# Calculated extinction coefficient at 193 nm and refractive index at 193 nm of crystals of two elements

The table below lists the extinction coefficient at 193 nm and refractive index at 193 nm of 6 crystals of two elements, calculated with TPSS in VASP 6.6.1. The chemical formula fixes the mean atomic mass, so this quantity requires no calculation.

```
crystal             extinction coefficient at 193 nm  mean atomic mass (u)  refractive index at 193 nm
AlN (wurtzite)                                 0.785                 20.49                        3.18
Ta2O5 (C2/m)                                   1.172                 63.13                        1.92
In2S3 (Cc)                                     1.795                 65.16                        1.91
AlAs (wurtzite)                                2.624                 50.95                        1.11
Ni3Pt (Cu3Au type)                             1.796                 92.79                        1.36
Ga2S3 (Cc)                                     1.906                 47.13                        2.36
```

As a rule, though with some exceptions, the extinction coefficient at 193 nm is lower for crystals whose refractive index at 193 nm is higher. The tendency does not hold for Ga2S3 and In2S3: Ga2S3 has the higher refractive index at 193 nm of the two, 2.36 against 1.91, but its extinction coefficient at 193 nm, 1.906, is higher than that of In2S3, 1.795. Values of the refractive index at 193 nm extend from 3.18 in the case of AlN to 1.11 in the case of AlAs.